**Films that contain antimony: ionisation energy, electron affinity and minimum direct gap**

We calculated the ionisation energy, electron affinity and minimum direct gap of 16 films that contain antimony with WC, using GPAW. The table shows the results. Before these calculations, the structures were relaxed with a different method, PBEsol.

```
crystal           crystal structure                    film  ionisation energy (eV)  electron affinity (eV)  minimum direct gap (eV)
Al2SbP(11-20)                   R3m                   4.1 Å                    5.42                     3.6                    1.903
In3SbPN(11-20)                 P3m1                   4.0 Å                    5.01                     3.5                    1.518
AlSb(11-20)                wurtzite                   8.7 Å                    4.96                     3.7                    1.293
Ga3InSbAs3(010)                  Cm                   8.3 Å                    4.90                     4.0                    1.060
Sb4Te5Se(010)                  C2/m                   4.2 Å                    4.84                     3.7                    1.138
GaInSb2(11-20)                 P3m1                   8.9 Å                    4.67                     3.7                    1.178
Ga3SbAsP(010)                  Imm2                   4.1 Å                    4.66                     3.8                    0.910
Ga4SbAsN2(11-20)                  –  7 Å, Sb at the surface                    4.64                     4.1                    0.575
Sb4Te3Se3(010)                 C2/m                   4.1 Å                    4.63                     3.3                    1.377
GaBSb2(11-20)                   R3m                   8.0 Å                    4.58                     4.2                    0.725
In3SbAsP(100)                  Imm2                  10.9 Å                    4.58                     4.0                    0.536
BiSb(11-20)                     R3m                   6.7 Å                    4.53                     4.3                    0.340
AlIn2Sb3(100)                 I-4m2                   9.1 Å                    4.53                     3.8                    0.852
InSb(110)               zinc blende                  11.5 Å                    4.42                     3.8                    0.664
GaInBiSb(11-20)                 R3m                   9.1 Å                    4.37                     3.9                    0.554
SrCd2Sb2(11-20)                   –  9 Å, Sb at the surface                    3.96                     3.3                    0.684
```

The largest minimum direct gap belongs to Al2SbP(11-20), at 1.903 eV, while BiSb(11-20) has the smallest, at 0.340 eV. Crystals with a higher ionisation energy mostly have a larger minimum direct gap as well. The tendency does not hold for Ga3InSbAs3(010) and Sb4Te3Se3(010). Although the ionisation energy of Ga3InSbAs3(010) is higher (4.90 eV against 4.63 eV), its minimum direct gap is smaller (1.060 eV against 1.377 eV). Ga4SbAsN2(11-20) and AlIn2Sb3(100) form another exception: Ga4SbAsN2(11-20) has the higher ionisation energy (4.64 eV against 4.53 eV), but its minimum direct gap of 0.575 eV is smaller than the 0.852 eV of AlIn2Sb3(100). Grouping the crystals shows that the 3 which contain aluminium reach a mean minimum direct gap of 1.349 eV, against 0.866 eV for the others.